**Films with (010) faces compared by minimum direct gap, electron affinity and ionisation energy**

Calculated values of minimum direct gap, electron affinity and ionisation energy for 10 films with (010) faces are collected in the table. The calculations used r2SCAN in VASP. The crystal structures were relaxed beforehand with another method, PBE.

```
crystal	crystal structure	film	minimum direct gap (eV)	electron affinity (eV)	ionisation energy (eV)
Si4GeC3(010)	Cm	6.4 Å	1.31	4.25	5.06
HfSn3O8(010)	Cmmm	10.3 Å	1.57	5.91	7.47
GeSe2(010)	Fdd2	16.1 Å	1.36	4.66	6.02
NaNO2(010)	Imm2	11.0 Å	2.42	4.22	6.60
TiO2(010)	Pnma	9.4 Å	3.47	4.34	7.68
Ge2TeS(010)	Cm	8.1 Å	1.29	4.01	5.14
Ge3TeSeS(010)	Cm	8.0 Å	1.08	4.23	5.11
CuSbSe2(010)	Pnma	8.1 Å	1.07	4.55	5.11
Li2AlGaO4(010)	C2/m	7.2 Å	3.09	3.04	6.12
LaBO3(010)	P2_1/m	5.1 Å	4.18	2.69	6.81
```

On the whole, the crystals with a larger minimum direct gap are also those with a higher ionisation energy, with some exceptions. Li2AlGaO4(010) runs against this: its minimum direct gap is larger than that of HfSn3O8(010) (3.09 eV against 1.57 eV), yet its ionisation energy, 6.12 eV, is lower than the 7.47 eV of HfSn3O8(010).

Looking at the minimum direct gap alone, the range runs from 1.07 eV for CuSbSe2(010) to 4.18 eV for LaBO3(010). For the 5 crystals that contain oxygen, the mean minimum direct gap comes to 2.95 eV. The other crystals give a mean of 1.22 eV.